Table of densities of states near the Fermi level across crystals that contain bismuth

Using r2SCAN+rVV10 in VASP, we computed the densities of states near the Fermi level of 12 crystals that contain bismuth. The table summarizes what came out. Structural relaxation was done separately, with PBEsol, ahead of the calculations reported here. Note for newcomers: the mean atomic mass column comes from the chemical formula, not from the calculations.

| crystal | DOS within 0.2 eV of the Fermi level (states/eV per atom) | mean atomic mass (u) |
|---|---|---|
| Rb3Bi2 (C2/c) | 0.934 | 134.87 |
| V4AlPd2Bi (Cm) | 0.848 | 81.57 |
| HfAlTlBi2 (P-4m2) | 0.626 | 165.56 |
| GaTlBi2 (P4/mmm) | 0.565 | 173.02 |
| LiBiSe3 (R-3c) | 0.481 | 90.57 |
| HgSiBi2 (P3m1) | 0.476 | 161.66 |
| ScTiBi2O6 (Amm2) | 0.317 | 60.68 |
| AuBiSe4 (P2/m) | 0.132 | 120.31 |
| Sr2NbBiO6 (P4/mmm) | 0.131 | 57.31 |
| SrZrPt2Bi2 (R3m) | 0.106 | 164.49 |
| Ga4InBi3P2 (R3m) | 0.082 | 108.26 |
| GaBi (zinc blende) | 0.064 | 139.35 |

- The mean atomic mass and the density of states near the Fermi level of these crystals do not follow each other in any clear way.
- Of the crystals listed, Rb3Bi2 has the highest density of states near the Fermi level (0.934 states/eV per atom) and GaBi has the lowest density of states near the Fermi level (0.064 states/eV per atom).
- Although the mean atomic mass of HgSiBi2 (161.66 u) almost matches that of SrZrPt2Bi2 (164.49 u), the density of states near the Fermi level does not: 0.476 states/eV per atom against 0.106 states/eV per atom.

Whether all of these crystals can be made is not something these calculations show, and a few exist only on paper.